Survey of crystals of space group R-3: elastic constant C11 and refractive index

Below are 8 crystals of space group R-3 with their elastic constant C11 and refractive index. Every value comes from a PBEsol calculation in VASP 6.6.1.

| crystal | C11 (GPa) | long-wavelength refractive index |
|---|---|---|
| MgZrB2O6 | 306 | 1.91 |
| ZnSnO3 | 294 | 2.20 |
| La2ZrPbO6 | 206 | 2.31 |
| ZnGeO3 | 357 | 2.10 |
| ZnSiO3 | 431 | 1.95 |
| LiNbO3 | 220 | 2.12 |
| YAlO3 | 304 | 2.00 |
| AlInO3 | 352 | 2.03 |

As a rule, though not without exceptions, a higher refractive index goes with a lower elastic constant C11 in this table. Compare ZnGeO3 with MgZrB2O6: a higher refractive index for ZnGeO3 (2.10 against 1.91) comes with a higher elastic constant C11 (357 GPa against 306 GPa). Of all entries, La2ZrPbO6 shows the highest refractive index and MgZrB2O6 the lowest refractive index. The series ZnSiO3 1.95, ZnGeO3 2.10, ZnSnO3 2.20 replaces one element by the next one down its group. The refractive index increases at every step.